**Exercise: density and minimum direct gap of crystals of space group R-3m**

This exercise uses calculated data for 12 crystals of space group R-3m. The table gives density and minimum direct gap, obtained with vdW-DF-cx in SIESTA 5.4.2. Note on the mass column: it comes from the formula alone, not from the calculations.

```
crystal    mean atomic mass (u)  density (g/cm³)  minimum direct gap (eV)
Li2VCo3O8                  26.4              4.8                      0.3
MgIn2Se4                   81.4              4.9                      0.3
Pb2TeS                    143.5              7.9                      0.6
Pb2TeSe                   155.2              8.2                      0.6
LiCoO2                     24.5              5.0                      0.9
GaS                        50.9              3.8                      1.5
NaBiS2                     74.0              5.1                      1.6
CuScO2                     35.1              4.6                      2.3
HfSnO4                     60.2              9.0                      2.6
Mg3Zn2O5                   28.4              4.8                      2.8
MgCN2                      16.1              2.4                      4.7
KNaF2                      25.0              2.6                      6.2
```

Compare any two crystals in the table. In most cases, the one with the higher density also has the higher mean atomic mass. An example against the trend is LiCoO2 compared with GaS. With 5.0 g/cm³ against 3.8 g/cm³, LiCoO2 has the higher density. Its mean atomic mass, however, is lower: 24.5 u against 50.9 u. The atoms of GaS take up more room, 21.969 Å³ per atom against 8.058 Å³ for LiCoO2. This is why GaS is the less dense crystal. Its heavier atoms are not enough to change that. Density depends only on mass and volume per atom. The density ranges from 2.4 g/cm³ for MgCN2 to 9.0 g/cm³ for HfSnO4. So HfSnO4 has the highest value, and MgCN2 has the lowest.